The table below gives volume per atom and elastic constant C12 for 17 crystals of space group Fm-3m, all calculated with PBEsol using the unnamed plane-wave code.

| crystal | volume per atom (Å³) | C12 (GPa) |
|---|---|---|
| BaCa3 | 43.935 | 12.9 |
| Ba2ZrPdO6 | 13.449 | 86.0 |
| CaMnF6 | 16.468 | 14.4 |
| SrGeF6 | 18.541 | 10.6 |
| ZrTaF6 | 17.624 | 151.8 |
| BaSrTi2O6 | 12.161 | 108.0 |
| KBaV2O6 | 11.304 | 117.3 |
| VMo3 | 14.697 | 159.2 |
| NiCu7 | 11.161 | 153.3 |
| Mg2Sc6N | 20.577 | 49.4 |
| BaSrHf2O6 | 14.114 | 78.8 |
| Na6MnCl8 | 23.082 | 11.1 |
| Sr2TiGeO6 | 11.360 | 114.9 |
| Y6Al2N | 23.749 | 40.4 |
| Cs2SnBr6 | 35.057 | 8.1 |
| AlPd7 | 14.402 | 174.8 |
| BaSrZr2O6 | 14.358 | 79.4 |

Sorting by elastic constant C12 puts the crystals roughly, but not exactly, in order of falling volume per atom. One exception is ZrTaF6: its elastic constant C12 is higher than that of BaSrHf2O6 (151.8 GPa against 78.8 GPa), yet its volume per atom is larger (17.624 Å³ against 14.114 Å³). BaSrTi2O6 108.0 GPa, BaSrZr2O6 79.4 GPa, BaSrHf2O6 78.8 GPa: replacing one element by heavier members of its group lowers the elastic constant C12 at every step.